The electron affinity and minimum direct gap of films with (11-20) faces as calculated

Here we gather the calculated electron affinity and minimum direct gap of 18 films with (11-20) faces. Every value was obtained with LDA using SIESTA 5.4.2. It should be kept in mind that the geometries come from a prior relaxation with PBEsol.

```
crystal            crystal structure              film  electron affinity (eV)  minimum direct gap (eV)
BaSrZnAs2(11-20)                P3m1             6.6 Å                   2.636                     0.97
Li4CuAuSb2(11-20)                R3m            11.3 Å                   3.429                     0.29
Ge(11-20)                   P6_3/mmc  12.0 Å, H-capped                   3.465                     1.01
YCuTe2(11-20)                   P3m1             8.6 Å                   3.627                     1.21
MgCdSe2(11-20)                  P3m1             4.3 Å                   3.690                     2.69
MgCd3Te4(11-20)                  R3m             9.2 Å                   3.790                     1.75
AlInTeC(11-20)                   R3m             3.9 Å                   3.792                     1.51
Al2O3(11-20)                     R3m             4.5 Å                   3.950                     3.02
In3Sb2As(11-20)                 P3m1             9.0 Å                   4.031                     0.76
Al2TeC(11-20)                    R3m            10.8 Å                   4.068                     0.55
AlGaInAs3(11-20)                P3m1             8.2 Å                   4.107                     1.35
ZnHgS2(11-20)                   P3m1             7.9 Å                   4.150                     1.77
Al4GaSb5(11-20)                  R3m             8.7 Å                   4.179                     1.15
Ga3In2P5(11-20)                  R3m             7.9 Å                   4.213                     1.59
AlGaAsN(11-20)                  P3m1             8.8 Å                   4.218                     0.50
AlGa4P5(11-20)                   R3m             5.8 Å                   5.167                     0.46
LiNbS3(11-20)                    R-3            12.3 Å                   5.384                     0.99
InF3(11-20)                     R-3c            13.5 Å                   7.236                     2.48
```

Knowing the electron affinity of a crystal in this table tells us little about its minimum direct gap, since the two are not related in any evident way. A close similarity in electron affinity does not guarantee one in minimum direct gap. ZnHgS2(11-20) (4.150 eV) and AlGaAsN(11-20) (4.218 eV) are a case in point, with a minimum direct gap of 1.77 eV and 0.50 eV. The electron affinity ranges from 2.636 eV for BaSrZnAs2(11-20) up to 7.236 eV for InF3(11-20), so these two crystals mark the smallest and the largest electron affinity in the table.